### Calculated density of states near the Fermi level and Fermi velocity of crystals that contain aluminium

We begin with a table of 8 crystals that contain aluminium and their density of states near the Fermi level and Fermi velocity. The values come from calculations with WC, carried out in SIESTA. These calculations start from structures that had been relaxed with r2SCAN, not with the method used for the values themselves. We should keep in mind that the mean atomic mass is taken from the formula. It is not a calculated result.

```
crystal	mean atomic mass (u)	DOS within 0.2 eV of the Fermi level (states/eV per atom)	mean Fermi velocity (×10⁵ m/s)
TaAlSiC (R3m)	62.0	0.261	6.416
AlCu (R-3m)	45.3	0.301	9.691
Ta2AlC (R3m)	100.2	0.332	5.685
Ti2AlC (R3m)	33.7	0.358	4.005
Nb2AlC (R3m)	56.2	0.390	4.878
AlGaNi2 (Heusler)	53.5	0.422	7.181
V2AlC (R3m)	35.2	0.535	3.225
La2AlSi (Amm2)	83.2	0.956	2.542
```

There is a tendency in the table for the density of states near the Fermi level to be lower where the Fermi velocity is higher. An exception is AlGaNi2. Its Fermi velocity (7.181 ×10⁵ m/s) is higher than that of Ta2AlC (5.685 ×10⁵ m/s), while its density of states near the Fermi level (0.422 states/eV per atom) is higher than that of Ta2AlC (0.332 states/eV per atom).

Of all the crystals listed, AlCu has the highest Fermi velocity, at 9.691 ×10⁵ m/s. The lowest Fermi velocity belongs to La2AlSi, at 2.542 ×10⁵ m/s. The series V2AlC 3.225 ×10⁵ m/s, Nb2AlC 4.878 ×10⁵ m/s, Ta2AlC 5.685 ×10⁵ m/s differs in a single element, taken further down the same group each time. Along it the Fermi velocity grows at every step.